Here we collect calculated volume per atom, band gap and effective hole mass for 12 crystals that contain indium. The calculations used PBE+D3(BJ) and were run in VASP 6.6.1. Keep in mind that these calculations say nothing about whether each crystal can be made. Some of them are known only from calculations.

| crystal | structure | volume per atom (Å³) | band gap (eV) | hole mass (mₑ) |
|---|---|---|---|---|
| YInTe2Cl2 | Pc | 33.3 | 1.61 | 0.74 |
| InBr3 | C2/m | 31.5 | 2.40 | 1.60 |
| Ga6In6Te2Se9S | P31m | 27.8 | 0.36 | 0.14 |
| Ga2In4Se5S | Cm | 27.1 | 0.47 | 0.16 |
| Ga6In2TeSe7 | P3m1 | 26.3 | 0.40 | 0.15 |
| Ga4In4Se5S3 | Pm | 25.9 | 0.63 | 0.21 |
| Ga3InSe4 | Pm | 25.6 | 0.54 | 0.17 |
| GaIn3Se4 | P1 | 25.1 | 0.76 | 0.23 |
| Ga2In4Se3S3 | Cm | 24.0 | 1.14 | 0.37 |
| Al2Ga2InAs5 | I-4m2 | 23.9 | 0.63 | 0.12 |
| GaInS2 | Pm | 23.7 | 1.05 | 0.33 |
| InB5Sb3N3 | C2 | 18.6 | 0.44 | 0.20 |

Looking at the effective hole mass column, the largest value is 1.60 mₑ for InBr3 and the smallest is 0.12 mₑ for Al2Ga2InAs5. Crystals with a larger effective hole mass mostly have a larger band gap as well, though this is a tendency and not a strict rule. Compare InB5Sb3N3 with Al2Ga2InAs5. Although InB5Sb3N3 has the larger effective hole mass (0.20 mₑ versus 0.12 mₑ), its band gap of 0.44 eV is smaller than the 0.63 eV of Al2Ga2InAs5. The 9 crystals that contain gallium have a mean effective hole mass of 0.21 mₑ, compared with 0.85 mₑ for the others.